Volume per atom and density of crystals of space group P6/mmm

Calculations with PBE in the unnamed plane-wave code yielded the volume per atom and density of 8 crystals of space group P6/mmm, which are listed below. Unlike the other columns, the mean atomic mass is determined by the formula alone and is not a result of the calculations.

\begin{tabular}{lrrr}
\hline
crystal & volume per atom (Å³) & mean atomic mass (u) & density (g/cm³) \\
\hline
CsAg2 & 37.1 & 116.22 & 5.20 \\
Ba2Hf2O & 30.6 & 129.53 & 7.03 \\
W4Ge & 24.5 & 161.60 & 10.97 \\
Al4Cl & 22.6 & 28.68 & 2.11 \\
Al2W2O & 19.9 & 87.53 & 7.32 \\
Ga2O & 15.5 & 51.81 & 5.55 \\
CaB6 & 14.4 & 14.99 & 1.72 \\
B5P & 9.6 & 14.17 & 2.45 \\
\hline
\end{tabular}

The mean atomic mass tends to be higher where the volume per atom is larger, although the trend is not strict. One departure from the trend involves CsAg2 and W4Ge: CsAg2 has the larger volume per atom of the two (37.1 Å³ versus 24.5 Å³) but the lower mean atomic mass (116.22 u versus 161.60 u). Among the crystals considered, CsAg2 has the largest volume per atom (37.1 Å³) and B5P the smallest (9.6 Å³).

As is typical of PBE, the calculated volumes are slightly too large, which makes the densities slightly too low.